The distance to the site's neighbours and change in volume per atom below are computed values. We got them with PET-MAD-S 1.6 in UPET 0.3.1, for 13 point defects in crystals that contain sodium.

```
crystal,crystal structure,defect,mean distance to neighbours (Å),change in volume (%)
NaNO3,R-3c,"Mg-doped, cell of 40 atoms",2.11,-3.312
NaAu2,cubic Laves,6.25% Pt,2.73,-0.791
BaNaLi4Si2,Pmm2,12.5% Ga,2.61,-0.727
Na6ZnSn2,C2/m,25% Sb,2.58,-0.385
NaLiTa2O6,R3,"Nb-doped, cell of 40 atoms",2.00,0.069
NaGa4,I4/mmm,"Cd-doped, cell of 25 atoms",3.34,0.083
NaScBi2Sb2,Amm2,10% Pb,3.32,0.117
NaLiAl2O4,Pc,"Mg-doped, cell of 32 atoms",2.05,0.436
NaMo3Se3,P6_3/m,"Sr-doped, cell of 28 atoms",3.41,0.829
NaBi2,cubic Laves,12.5% K,4.06,0.988
KNaLi6Pb2O8,P1,"Mg-doped, cell of 36 atoms",1.95,2.418
NaAlGe,P4/nmm,"Sn-doped, cell of 24 atoms",2.78,2.438
NaPt3B,P6/mmm,25% Se,2.36,6.685
```

The distance to the site's neighbours doesn't tell you much about the change in volume per atom here. They aren't related in any clear way.